**Films with (11-20) faces: surface energy, work function, density of states near the Fermi level and mean nearest-neighbour distance**

Given: the surface energy, work function, density of states near the Fermi level and mean nearest-neighbour distance of 7 films with (11-20) faces, as calculated with LDA in VASP.

| crystal | crystal structure | film | surface energy (J/m²) | work function (eV) | DOS within 0.2 eV of the Fermi level (states/eV per atom) | mean nearest-neighbour distance (Å) |
|---|---|---|---|---|---|---|
| Ni2PdPtSi2(11-20) | P3m1 | 5.8 Å | 1.97 | 5.21 | 0.528 | 2.31 |
| CoNiSi4(11-20) | R-3m | 7.5 Å | 1.85 | 5.21 | 0.381 | 2.28 |
| InNiCu(11-20) | P3m1 | 6.3 Å | 1.35 | 4.84 | 0.526 | 2.50 |
| MgB2(11-20) | P6/mmm | 7.6 Å | 2.79 | 4.67 | 0.323 | 1.90 |
| MoN(11-20) | P6_3/mmc | 7.1 Å | 2.91 | 4.53 | 0.594 | 2.08 |
| NbAlN2(11-20) | P-3m1 | 4.3 Å | 2.93 | 4.09 | 0.435 | 1.97 |
| Hf3TiC4(11-20) | R-3m | 4.8 Å | 4.11 | 3.99 | 0.487 | 2.18 |

As a tendency, the work function is smaller where the surface energy is higher. Ni2PdPtSi2(11-20) and InNiCu(11-20) go against it. Although the surface energy of Ni2PdPtSi2(11-20) (1.97 J/m²) is higher than that of InNiCu(11-20) (1.35 J/m²), its work function (5.21 eV) is larger than the 4.84 eV of InNiCu(11-20). Split the table: 3 crystals contain nickel, with a mean work function of 5.09 eV. The others average 4.32 eV.